# Density of states near the Fermi level and work function of films that contain phosphorus

For 10 films that contain phosphorus, we calculated density of states near the Fermi level and work function with LDA in GPAW 26.7.0. The results are in the table. Before the calculations, the structures were relaxed with PBEsol.

```
crystal,crystal structure,film,DOS within 0.2 eV of the Fermi level (states/eV per atom),work function (eV)
BaFe2AsP(100),I4mm,3.8 Å,0.95,4.530
Nb2AsP(010),Imm2,5.1 Å,0.94,4.661
BaRu2AsP(101),–,"8 Å, P at the surface",0.80,4.296
WP(11-20),WC type,8.0 Å,0.76,4.945
RuP(100),Pnma,11.0 Å,0.72,5.205
CdGeP2(11-20),R3m,6.0 Å,0.36,5.324
CdGeAsP(11-20),R3m,6.2 Å,0.33,5.197
MoP4(001),C2/c,10.8 Å,0.30,5.100
BeGeAsP(11-20),R3m,5.6 Å,0.27,5.451
MoP2(010),Cmc2_1,11.1 Å,0.25,5.077
```

The highest density of states near the Fermi level is found for BaFe2AsP(100) (0.95 states/eV per atom), the lowest density of states near the Fermi level for MoP2(010) (0.25 states/eV per atom). Where the work function is larger, the density of states near the Fermi level is usually lower.

Compare CdGeP2(11-20) and MoP2(010). CdGeP2(11-20) has a larger work function (5.324 eV, against 5.077 eV for MoP2(010)), but a higher density of states near the Fermi level (0.36 states/eV per atom, against 0.25 states/eV per atom). RuP(100) and MoP4(001) are also an exception. RuP(100) has the larger work function (5.205 eV against 5.100 eV), but its density of states near the Fermi level is higher: 0.72 states/eV per atom against 0.30 states/eV per atom. The mean density of states near the Fermi level is 0.32 states/eV per atom for the 3 crystals that contain germanium and 0.67 states/eV per atom for the rest. With 5.205 eV and 5.197 eV, RuP(100) and CdGeAsP(11-20) are nearly equal in work function. Their density of states near the Fermi level is not: 0.72 states/eV per atom versus 0.33 states/eV per atom.